Lattice parameter a, band gap on the k-point mesh and formation energy of crystals of space group R-3m that contain fluorine

The table lists the lattice parameter a, band gap on the k-point mesh and formation energy of 11 crystals of space group R-3m that contain fluorine, calculated with PBE+U in VASP. Zero stands for any gap under 0.1 eV. The mean atomic mass column reflects the formula of each crystal, not a computed value.

```json
[
  {"crystal": "K2NaV3F12", "a (Å)": 7.616, "mean atomic mass (u)": 26.8, "gap on the k-point mesh (eV)": 2.0, "formation energy (eV/atom)": -3.208},
  {"crystal": "K4CaFe3F12", "a (Å)": 6.140, "mean atomic mass (u)": 29.6, "gap on the k-point mesh (eV)": 3.3, "formation energy (eV/atom)": -3.005},
  {"crystal": "Rb2NaCr3F12", "a (Å)": 7.473, "mean atomic mass (u)": 32.1, "gap on the k-point mesh (eV)": 3.2, "formation energy (eV/atom)": -3.099},
  {"crystal": "K2BaCo2F8", "a (Å)": 6.162, "mean atomic mass (u)": 37.3, "gap on the k-point mesh (eV)": 3.6, "formation energy (eV/atom)": -2.945},
  {"crystal": "Rb2Ni3SnF12", "a (Å)": 7.352, "mean atomic mass (u)": 38.5, "gap on the k-point mesh (eV)": 3.0, "formation energy (eV/atom)": -2.655},
  {"crystal": "Rb2HfNi3F12", "a (Å)": 7.375, "mean atomic mass (u)": 41.9, "gap on the k-point mesh (eV)": 4.6, "formation energy (eV/atom)": -3.022},
  {"crystal": "Rb2HfCo3F12", "a (Å)": 7.450, "mean atomic mass (u)": 41.9, "gap on the k-point mesh (eV)": 3.2, "formation energy (eV/atom)": -3.032},
  {"crystal": "Rb4Fe3HgF12", "a (Å)": 6.295, "mean atomic mass (u)": 46.9, "gap on the k-point mesh (eV)": 0.9, "formation energy (eV/atom)": -2.631},
  {"crystal": "Cs2KVF6", "a (Å)": 6.515, "mean atomic mass (u)": 47.0, "gap on the k-point mesh (eV)": 2.6, "formation energy (eV/atom)": -3.199},
  {"crystal": "Cs2HfCo3F12", "a (Å)": 7.511, "mean atomic mass (u)": 47.2, "gap on the k-point mesh (eV)": 3.2, "formation energy (eV/atom)": -3.054},
  {"crystal": "Cs4ZnNi3F12", "a (Å)": 6.188, "mean atomic mass (u)": 50.1, "gap on the k-point mesh (eV)": 4.9, "formation energy (eV/atom)": -2.663}
]
```

- A higher formation energy usually goes with a smaller lattice parameter a in this set.
- Rb2Ni3SnF12 and K4CaFe3F12 go the other way. Rb2Ni3SnF12 has the higher formation energy, -2.655 eV/atom against -3.005 eV/atom, and still its lattice parameter a is larger, 7.352 Å against 6.140 Å.
- Another exception involves Rb2HfCo3F12 and Cs2KVF6. Rb2HfCo3F12 shows the higher formation energy, -3.032 eV/atom versus -3.199 eV/atom, but its lattice parameter a of 7.450 Å is larger than the 6.515 Å of Cs2KVF6.
- K4CaFe3F12 and Rb2HfNi3F12 agree closely in formation energy at -3.005 eV/atom and -3.022 eV/atom, but their lattice parameters a of 6.140 Å and 7.375 Å are clearly apart.
- Averaged over the 3 crystals that contain hafnium, the lattice parameter a is 7.445 Å. The other crystals average 6.718 Å.